This table gives calculated volume per atom, Young's modulus and Poisson's ratio for 10 crystals that contain sulfur. The calculations used PBEsol and were run in CP2K.

| crystal | structure | volume per atom (Å³) | Young's modulus (GPa) | Poisson's ratio |
|---|---|---|---|---|
| Cd4TeSe2S | P3m1 | 29.245 | 38.5 | 0.371 |
| Hg4Se3S | P3m1 | 28.596 | 37.6 | 0.377 |
| CdHg2S3 | I-4m2 | 25.689 | 43.5 | 0.375 |
| Ti3SnS8 | P-4 | 24.677 | 25.9 | 0.258 |
| CdPb2S3 | P-3m1 | 24.434 | 69.2 | 0.322 |
| Sn2SN | P4/mmm | 19.839 | 79.1 | 0.326 |
| PdPtS2 | I4_122 | 18.587 | 73.9 | 0.403 |
| SnSO | P2_13 | 16.467 | 46.5 | 0.417 |
| ZrSO | P2_13 | 15.423 | 146.5 | 0.331 |
| CoS | rock salt | 12.233 | 130.8 | 0.376 |

The range of volume per atom runs from 12.233 Å³ for CoS up to 29.245 Å³ for Cd4TeSe2S. On the whole, the volume per atom drops as the Young's modulus rises, though not in every case.

Cd4TeSe2S and Ti3SnS8 run the other way. The Young's modulus of Cd4TeSe2S, at 38.5 GPa, is higher than the 25.9 GPa of Ti3SnS8, yet the volume per atom of Cd4TeSe2S is larger, at 29.245 Å³ against 24.677 Å³. Crystals that contain cadmium (3 of them) average 26.456 Å³ in volume per atom, against 19.403 Å³ for the remainder.